The table below lists the band gaps of 6 crystals with the zinc-blende structure, calculated with RPBE in Elk 10.4.9. Structural relaxation preceded the calculations and was carried out with PBE. The mean atomic mass is not a calculated result but follows directly from the chemical formula.

\begin{tabular}{lrr}
\hline
crystal & band gap (eV) & mean atomic mass (u) \\
\hline
AlP & 1.712 & 28.98 \\
AlSb & 1.311 & 74.37 \\
BAs & 1.242 & 42.87 \\
InSb & 0.000 & 118.29 \\
NiSb & 0.000 & 90.23 \\
CoSi & 0.000 & 43.51 \\
\hline
\end{tabular}

Across the table, the mean atomic mass is usually lower where the band gap is larger. Against this tendency, the mean atomic mass of AlSb is higher than that of BAs, 74.37 u as opposed to 42.87 u, even though AlSb has the larger band gap of the two (1.311 eV as opposed to 1.242 eV).